Included here are 6 crystals of space group Pmm2, each with its degree of spin polarisation near the Fermi level and maximum atomic spin moment. The calculations were carried out in GPAW at the PBE+U level. All structures were relaxed with PBEsol in an earlier step, and were not relaxed again for these calculations.

| crystal | degree of spin polarisation (%) | max. spin moment of an atom (μB) |
|---|---|---|
| InCuSn2O6 | 81.58 | 0.17 |
| VCuSeO | 92.97 | 1.92 |
| VCuTeSe | 97.35 | 2.08 |
| VCuSeS | 99.99 | 1.98 |
| GaCuSn2O6 | 72.65 | 0.14 |
| NiAg2GeO4 | 39.83 | 1.53 |

As a rule, though not without exception, a higher degree of spin polarisation near the Fermi level is accompanied by a larger maximum atomic spin moment in this set. One counter-example is InCuSn2O6, whose degree of spin polarisation near the Fermi level of 81.58 % is higher than the 39.83 % of NiAg2GeO4. Even so, its maximum atomic spin moment is smaller, at 0.17 μB compared with 1.53 μB. Averaged over the 3 entries that contain selenium, the degree of spin polarisation near the Fermi level is 96.77 %, compared with 64.69 % for the rest.